**Computed minimum direct gaps for crystals that contain silicon**

For 11 crystals that contain silicon, we calculated the minimum direct gaps with vdW-DF-C09, using SIESTA. The results are collected in the table below. The calculations start from structures that had been relaxed with PBEsol. Only the mean atomic mass is not a computed quantity here, as it is determined by the formula.

```
crystal	mean atomic mass (u)	minimum direct gap (eV)
Mg4SiSnO8 (F-43m)	26.57	3.2
Ru4Si3Ge (R3)	70.15	0.3
Si3Ge3Sn2 (Cm)	67.45	0.3
Si2Ge (P-3m1)	42.93	1.0
Zr3Si3N8 (R3)	33.57	2.4
ZrSi5N8 (I-4)	24.55	3.3
Si14GeSn (P-42m)	36.53	0.2
Si3N4 (P6_3/m)	20.04	4.4
SiGeO4 (P-42_1m)	27.45	2.7
TiSi6C7 (R3m)	21.46	1.4
SnSiO4 (C2)	35.13	3.0
```

- Among these crystals, Si3N4 has the largest minimum direct gap, 4.4 eV, and Si14GeSn the smallest, 0.2 eV.
- In general, the mean atomic mass is lower where the minimum direct gap is larger, with some exceptions.
- An example that departs from the trend is SnSiO4. Its minimum direct gap of 3.0 eV lies above the 1.4 eV of TiSi6C7, yet its mean atomic mass is higher: 35.13 u against 21.46 u.
- Taking only the 5 crystals that contain germanium, the mean minimum direct gap comes to 0.9 eV. Over all other entries it is 3.0 eV.